Table lists 15 films with (11-20) faces with surface energy, mean nearest-neighbour distance and ionisation energy, calculated with AM05 in SIESTA.

```
crystal          crystal structure    film  surface energy (J/m²)  mean nearest-neighbour distance (Å)  ionisation energy (eV)
Ca2SbBr(11-20)               P-6m2  10.6 Å                    0.1                               3.0379                   4.041
HgCdTe2(11-20)                P3m1   9.2 Å                    0.2                               2.7849                   5.146
Cd2SeS(11-20)                 P3m1   6.3 Å                    0.3                               2.5295                   5.941
ZnHgS2(11-20)                  R3m   5.9 Å                    0.4                               2.3536                   5.605
Zn3Cd2S5(11-20)                R3m   7.8 Å                    0.4                               2.3415                   6.190
GaIn2Sb3(11-20)               P3m1   6.8 Å                    0.4                               2.7584                   4.469
SrMgTeSe(11-20)                R3m   8.7 Å                    0.5                               2.7591                   4.355
RbLaO2(11-20)                 R-3m   3.8 Å                    0.6                               2.3153                   3.017
NaBiSeS(11-20)                 R3m   6.1 Å                    0.6                               2.7213                   4.410
LiTaO3(11-20)                  R-3   5.3 Å                    0.7                               1.9032                   6.954
KYS2(11-20)                   R-3m   6.1 Å                    0.8                               2.7634                   3.914
AlP(11-20)                wurtzite   9.6 Å                    0.9                               2.3503                   5.620
TiHgN2(11-20)                 P3m1   5.1 Å                    1.2                               1.9055                   4.202
LaLuO3(11-20)                 P3m1   5.6 Å                    1.3                               2.1661                   3.643
AlN(11-20)                wurtzite   6.3 Å                    2.5                               1.8325                   5.905
```

Where the surface energy is higher, the mean nearest-neighbour distance is mostly smaller. KYS2(11-20) vs Zn3Cd2S5(11-20): the surface energy of KYS2(11-20) is higher (0.8 J/m² vs 0.4 J/m²), its mean nearest-neighbour distance larger (2.7634 Å vs 2.3415 Å). Contrary to the trend.